**Mean nearest-neighbour distance and density for a set of crystals of space group Cm that contain selenium**

The table lists 16 crystals of space group Cm that contain selenium. For each one it gives the mean nearest-neighbour distance and density. All values were calculated with MACE-MPA-0+D3(BJ) in MACE. Keep in mind that a calculated crystal is not always a real one. These results do not show whether each can be made, and some exist only on paper.

```
crystal       mean nearest-neighbour distance (Å)  density (g/cm³)
Hg5Te3Se2                                  2.7326             7.75
GeSnBi4Se8                                 2.8350             7.21
Hf3TiSe7S                                  2.5627             7.11
InSb3Te4Se2                                2.8847             6.44
WMo3Se3S5                                  2.4371             6.43
Sn5Se7S3                                   2.6461             5.61
Mo2SeS3                                    2.4287             5.56
In2TeSe                                    2.7219             5.55
As4TeSe4O                                  2.4536             5.40
In8Se7S                                    2.6362             5.24
GaInSe2                                    2.5240             5.21
Mg2ZnCdSe2S2                               2.5910             4.90
Ga8Se7S                                    2.4325             4.89
ZnBe3Te2SeS                                2.2656             4.74
Al8Se7S                                    2.4169             3.43
Al6Se5S                                    2.4083             3.36
```

Crystals with a higher density mostly have a larger mean nearest-neighbour distance as well. The rule is not strict, though. Not every crystal fits. WMo3Se3S5 has a higher density than In8Se7S, 6.43 g/cm³ against 5.24 g/cm³. Yet its mean nearest-neighbour distance is smaller, 2.4371 Å against 2.6362 Å. At the top for mean nearest-neighbour distance stands InSb3Te4Se2, with 2.8847 Å. At the bottom stands ZnBe3Te2SeS, with 2.2656 Å. The mean nearest-neighbour distance climbs steadily in the series Al8Se7S 2.4169 Å, Ga8Se7S 2.4325 Å, In8Se7S 2.6362 Å. Each step replaces one element with the next one down the same group.